Calculated band gaps of crystals of space group Cmmm that contain oxygen

The table below lists the band gaps of 10 crystals of space group Cmmm that contain oxygen, as calculated with PBEsol in SIESTA. Prior to these calculations, all structures were relaxed with PBE. The mean atomic mass listed in the table is obtained from the formula and not from the calculations.

```
crystal     mean atomic mass (u)  band gap (eV)
Ba3Ru2SnO9                    58            0.0
HfV3O8                        38            0.0
TiVO4                         27            0.0
TaAsO4                        53            0.9
TiSiO4                        23            0.9
ZrSiO4                        31            1.2
HfSiO4                        45            1.6
MgZnO2                        30            2.0
ZrTiO4                        34            2.0
Ba3Zr2SnO9                    57            3.3
```

The mean atomic mass and the band gap of these crystals do not appear to be related in any clear way. Going down the group for the one changing element, the band gap increases consistently: TiSiO4 0.9 eV, ZrSiO4 1.2 eV, HfSiO4 1.6 eV. Averaged over the 3 crystals that contain zirconium, the band gap is 2.2 eV. For the others, the average is 0.8 eV.

As is usual for PBEsol, the calculated band gaps tend to be smaller than measured values.